# Worked example: minimum direct gap, density and effective hole mass of crystals of space group C2

Here we look at 11 crystals of space group C2. Their minimum direct gap, density and effective hole mass, given in the table, come from calculations with PBEsol carried out in VASP.

| crystal | minimum direct gap (eV) | density (g/cm³) | hole mass (mₑ) |
|---|---|---|---|
| TiSnO4 | 2.29 | 2.70 | 1.3 |
| GaPSe2S2 | 1.81 | 3.76 | 0.6 |
| Nb2ZnCdS7 | 0.66 | 3.83 | 0.5 |
| Ga3In2P5 | 1.22 | 4.47 | 0.2 |
| MgCdAs2O7 | 2.47 | 4.68 | 2.3 |
| K2TaNbO6 | 3.85 | 4.75 | 1.6 |
| Ga2Cu2SeS3 | 0.66 | 4.82 | 0.3 |
| CdSi2SnO7 | 2.96 | 5.01 | 1.8 |
| Cd6TeSe3S2 | 0.54 | 5.47 | 0.2 |
| SiSn3O8 | 2.05 | 5.51 | 2.3 |
| LiCu4BiO4 | 1.01 | 6.72 | 1.5 |

- There is a general tendency for the effective hole mass to be larger in crystals whose minimum direct gap is larger, even if not every pair follows it.
- Ga3In2P5 and Nb2ZnCdS7 go against this tendency. Ga3In2P5 has the larger minimum direct gap (1.22 eV against 0.66 eV), yet its effective hole mass is smaller: 0.2 mₑ against 0.5 mₑ.
- The same kind of reversal occurs for K2TaNbO6 relative to SiSn3O8. Here K2TaNbO6 is the crystal with the larger minimum direct gap, 3.85 eV as opposed to 2.05 eV, while its effective hole mass turns out to be smaller than that of SiSn3O8 (1.6 mₑ against 2.3 mₑ).
- The 6 crystals that contain oxygen have a mean minimum direct gap of 2.44 eV, while the others average 0.98 eV.
- Of all the crystals in the table, K2TaNbO6 has the largest minimum direct gap, 3.85 eV, and Cd6TeSe3S2 the smallest, 0.54 eV.

Calculations of this kind do not show whether all of these crystals can actually be made, and some of them exist only on paper.